**How crystals that contain manganese compare in maximum atomic spin moments**

Using SIESTA 5.4.2 and PBE, we calculated the maximum atomic spin moments for 19 crystals that contain manganese, and the table shows the results. These calculations start from structures that had already been relaxed with another method, PBEsol. The mean atomic mass is not a calculated result. It follows directly from each crystal's formula.

```
crystal	mean atomic mass (u)	max. spin moment of an atom (μB)
MnCuSb (I-4m2)	80	3.953
Mn4Co4CN (P4/mmm)	48	2.332
Mn2FeTe3 (R-3c)	91	3.319
MnCd2SiO6 (Fm-3m)	40	2.483
MnBe3Au3Hg (R3)	109	3.749
MnFeCo6Si8 (R3)	43	0.614
CaMn4O8 (R-3m)	30	2.397
Mn2CoNi12Pd (I4/mmm)	61	3.260
MnNi3 (Cu3Au type)	58	3.020
Y2MnIrPb2 (P-4m2)	140	3.579
Mn2FeCoGe2 (P-6m2)	62	2.495
Ba2La2MnO6 (I4/mmm)	64	3.588
Mn2Cd3Ni (P4/mmm)	84	3.600
Mn3In2Ru3C2 (P4mm)	72	2.845
MnCoNi2 (Pmmm)	58	2.815
Mn2AlGaGe2 (P4mm)	59	1.892
Mn2ZnPd (P4/mmm)	70	3.532
Mn2Co2N (Cmmm)	48	2.451
MnAl2FePt4 (R-3m)	118	3.738
```

Crystals with a higher mean atomic mass tend to have a larger maximum atomic spin moment as well, though not in every case. The trend does not hold for Y2MnIrPb2 and MnCuSb. With 140 u against 80 u, Y2MnIrPb2 is the one whose mean atomic mass is higher, but its maximum atomic spin moment is smaller (3.579 μB against 3.953 μB).

On average, the maximum atomic spin moment is 2.328 μB for the 6 crystals that contain cobalt and 3.207 μB for the others. No crystal in the table exceeds the maximum atomic spin moment of MnCuSb, at 3.953 μB, and none falls below that of MnFeCo6Si8, at 0.614 μB.

Calculations like these cannot tell us whether all of these crystals can actually be made, and some of them exist only on paper.